# Computed band gap and electron affinity for films that contain tellurium

For 10 films that contain tellurium, the band gap and electron affinity have been calculated with LAK, using VASP 6.6.1. The results are collected in the table below. Before the present calculations, PBE had been used to relax the crystal structures.

```
crystal,crystal structure,film,band gap (eV),electron affinity (eV)
Pb3TeSe2(100),Immm,4.5 Å,1.33,3.4
SrTe(110),rock salt,11.9 Å,1.79,2.5
Zn3Cd2TeSe4(100),Imm2,4.2 Å,2.36,3.4
SnPbTeSe(11-20),R3m,8.9 Å,1.13,3.6
MgTe(10-10),–,"12 Å, Te at the surface",3.12,3.0
NaBiTeSe(11-20),R3m,8.7 Å,1.66,3.4
MgTe2(111),Pa-3,12.3 Å,1.00,4.8
HfSiTe4(110),Cmc2_1,7.6 Å,0.59,4.2
CdTe(110),zinc blende,9.4 Å,1.82,3.7
CdHgTeS(11-20),–,"8 Å, Te at the surface",1.05,3.9
```

Where the band gap is larger, the electron affinity is usually smaller. CdTe(110) and Pb3TeSe2(100) form an exception: the larger band gap belongs to CdTe(110) (1.82 eV, compared with 1.33 eV), whereas its electron affinity (3.7 eV) is larger than that of Pb3TeSe2(100) (3.4 eV). SrTe(110) and CdTe(110) show that a similar band gap need not imply a similar electron affinity: their band gaps are 1.79 eV and 1.82 eV, their electron affinities 2.5 eV and 3.7 eV. The largest electron affinity in the table belongs to MgTe2(111) (4.8 eV), the smallest to SrTe(110) (2.5 eV).